**Screening of crystals of space group P4/mmm by formation energy and mean nearest-neighbour distance**

The table below lists the formation energy and mean nearest-neighbour distance of 9 crystals of space group P4/mmm, all calculated with r2SCAN in the unnamed code.

| crystal | formation energy (eV/atom) | mean nearest-neighbour distance (Å) |
|---|---|---|
| Ba2SnPbO6 | -2.17 | 2.2517 |
| BaGe2PbO6 | -1.89 | 2.0911 |
| ZrCrN2 | -1.32 | 2.2077 |
| Al5CoRu4 | -0.68 | 2.5538 |
| Al2PtW | -0.45 | 2.6660 |
| TaNbAl6 | -0.43 | 2.7116 |
| AlRu3Mo2 | -0.21 | 2.6296 |
| InCuAu2 | -0.10 | 2.8485 |
| InNi2Au | -0.09 | 2.6879 |

There is a general tendency for a larger mean nearest-neighbour distance to come with a higher formation energy, with some exceptions. Not every crystal fits, though. BaGe2PbO6 has a formation energy of -1.89 eV/atom against -2.17 eV/atom for Ba2SnPbO6, but its mean nearest-neighbour distance, at 2.0911 Å, is smaller than the 2.2517 Å of Ba2SnPbO6. Among these crystals, InCuAu2 has the largest mean nearest-neighbour distance, at 2.8485 Å, while BaGe2PbO6 has the smallest mean nearest-neighbour distance, at 2.0911 Å.